For 13 crystals of space group C2/m, the shear modulus and Debye temperature were calculated with MACE-MPA-0 using MACE and are given below.

```
crystal     shear modulus (GPa)  elastic Debye temperature (K)
Na5Li2AgO4                15.24                         316.90
KTl2Bi3S6                 19.62                         193.40
Ni3Bi4                    22.88                         172.70
V2Cd2O7                   26.69                         333.66
Sc2InCu3O6                36.63                         380.42
La2AlNiO6                 46.93                         395.20
YGaO3                     52.65                         452.72
Al3InO6                   80.86                         638.55
Hf4Al6CuAu                83.86                         387.94
ZrHfCo4Si4               101.15                         507.94
Zr5VN6                   121.89                         610.83
ZrHf5N6                  128.67                         467.77
Hf5TiN6                  133.79                         484.01
```

The shear modulus ranges from 15.24 GPa for Na5Li2AgO4 to 133.79 GPa for Hf5TiN6. Crystals with a higher Debye temperature tend to have a higher shear modulus as well. One departure is seen for Al3InO6, whose Debye temperature of 638.55 K is higher than the 467.77 K of ZrHf5N6, while its shear modulus of 80.86 GPa is lower than the 128.67 GPa of ZrHf5N6. Averaged over the 3 crystals that contain nitrogen, the shear modulus is 128.12 GPa, compared with 48.65 GPa for the rest of the table. Some of these crystals exist only on paper, and calculations of this kind do not reveal whether all of them can be made.